### Summary of distance to the site's neighbours and change in volume per atom for point defects in crystals that contain tungsten

For 8 point defects in crystals that contain tungsten, the distance to the site's neighbours and change in volume per atom were calculated with EAM, using LAMMPS 22 Jul 2025, and are summarised in the table.

| crystal | crystal structure | defect | mean distance to neighbours (Å) | change in volume (%) |
|---|---|---|---|---|
| WMo | CsCl type | 12.5% Pb | 2.88 | 4.95 |
| Ti2W5 | Fmmm | 25% Zr | 2.83 | 1.21 |
| W7Mo | P-4m2 | 3.57% Zr | 3.00 | 0.68 |
| WMo2 | I4/mmm | Ta-doped, cell of 27 atoms | 2.74 | 0.42 |
| WMo5 | P2/m | 25% Ta | 2.74 | 0.35 |
| W | Pm-3n | Ta-doped, cell of 32 atoms | 2.85 | 0.08 |
| TaCo6W | P-6m2 | 5.56% Ni, +0.75% biaxial strain in the (0001) plane | 2.55 | -0.05 |
| TaW | Cmmm | 12.5% Fe | 2.73 | -1.67 |

At the ends of the range of the change in volume per atom stand WMo with 12.5% Pb (4.95 %) and TaW with 12.5% Fe (-1.67 %). On the whole, the distance to the site's neighbours is larger where the change in volume per atom is larger, although the tendency is not strict. An exception is seen for Ta-doped WMo2 and Ta-doped W: Ta-doped WMo2 has the larger change in volume per atom of the two (0.42 % against 0.08 %), yet its distance to the site's neighbours is smaller (2.74 Å against 2.85 Å).